This table gathers longitudinal speed of sound, transverse speed of sound, Poisson's ratio and density for 11 crystals of three elements. All of them came from SevenNet-l3i5 calculations run in SevenNet.

```
crystal           longitudinal speed of sound (km/s)  transverse speed of sound (km/s)  Poisson's ratio  density (g/cm³)
Hf2MnCo (I4mm)                                   4.0                              1.42            0.429           12.460
CoNiPd2 (Cm)                                     5.0                              2.40            0.354           10.267
ThSO (P4/nmm)                                    4.8                              2.54            0.308            8.645
Fe2SiGe3 (I4mm)                                  5.2                              2.45            0.361            7.070
NaTaAs2 (R-3m)                                   3.1                              1.54            0.333            6.850
Sc5Al2Sb7 (C2/m)                                 3.8                              1.80            0.357            5.299
Sn2Se3S (R-3m)                                   3.1                              1.68            0.287            5.089
ZrTiSi2 (Pmc2_1)                                 7.1                              3.94            0.274            4.897
Cs4AgF5 (C2/m)                                   1.8                              1.13            0.186            3.965
Al2SbAs (R3m)                                    4.7                              2.45            0.318            3.842
Al6As5P (P3m1)                                   5.7                              3.09            0.294            3.412
```

The Poisson's ratio and the density tended to go up together in this table. One exception was Sc5Al2Sb7 compared with ThSO. Its Poisson's ratio was higher, at 0.357 versus 0.308, but its density, at 5.299 g/cm³, was lower than the 8.645 g/cm³ of ThSO.

Among these crystals, Hf2MnCo had the highest density, at 12.460 g/cm³, and Al6As5P the lowest, at 3.412 g/cm³. For the 3 crystals that contain aluminium, the average density was 4.184 g/cm³. The remaining crystals averaged 7.405 g/cm³.